**Band gaps in crystals of space group Imma that contain oxygen, calculated values**

The table lists the band gaps of 7 crystals of space group Imma that contain oxygen, calculated with WC in FLEUR. Before these calculations, the structures had been relaxed with PBEsol. The mean atomic mass is not a calculated result but follows from the formula.

```
crystal   band gap (eV)  mean atomic mass (u)
MgAlGaO4           3.90                  26.4
AlInO3             1.86                  38.0
MgGaInO4           2.20                  39.0
LaAlO3             3.74                  42.8
ZnCdGeO4           0.74                  44.9
LaCoO3             0.00                  49.2
SrSnO3             1.85                  50.9
```

Of the crystals listed, MgAlGaO4 has the largest band gap, at 3.90 eV, and LaCoO3 the smallest, at 0.00 eV. A larger band gap mostly goes with a lower mean atomic mass.

LaAlO3 runs against this: its band gap is larger than that of AlInO3 (3.74 eV against 1.86 eV), yet its mean atomic mass is higher (42.8 u against 38.0 u). Crystals that contain aluminium, 3 in number, average 3.17 eV in band gap. The remaining ones average 1.20 eV. For AlInO3 and SrSnO3, the band gap is close, at 1.86 eV and 1.85 eV. The mean atomic mass, at 38.0 u and 50.9 u, is not.

The band gaps from WC are usually smaller than those found by measurement.